Data on crystals of space group P2_1: Young's modulus and Debye temperature

Calculated with r2SCAN in the unnamed plane-wave code, the Young's modulus and Debye temperature of 8 crystals of space group P2_1 are set out below. Mean atomic masses are taken from the formulae and do not come from the calculations.

| crystal | Young's modulus (GPa) | mean atomic mass (u) | elastic Debye temperature (K) |
|---|---|---|---|
| HfSiN2O | 114.56 | 50.12 | 384.16 |
| SiSn | 99.14 | 73.40 | 326.18 |
| ZrSiN2O | 103.59 | 32.66 | 454.30 |
| YNbO4 | 197.92 | 40.97 | 536.68 |
| Ru2SiGe | 258.81 | 75.71 | 457.67 |
| NiRuSi2 | 277.15 | 53.98 | 548.75 |
| Zr2TeSO2 | 122.75 | 62.35 | 357.85 |
| SiGe | 146.24 | 50.36 | 464.38 |

- Crystals with a higher Debye temperature tend to have a higher Young's modulus as well.
- ZrSiN2O is an exception: its Debye temperature is higher than that of Zr2TeSO2 (454.30 K against 357.85 K), yet its Young's modulus is lower (103.59 GPa against 122.75 GPa).
- At 548.75 K, the Debye temperature of NiRuSi2 is the highest in the table. The Debye temperature of SiSn, at 326.18 K, is the lowest.
- Compare Ru2SiGe and SiGe: the Debye temperature differs little (457.67 K against 464.38 K), while the Young's modulus differs markedly (258.81 GPa against 146.24 GPa).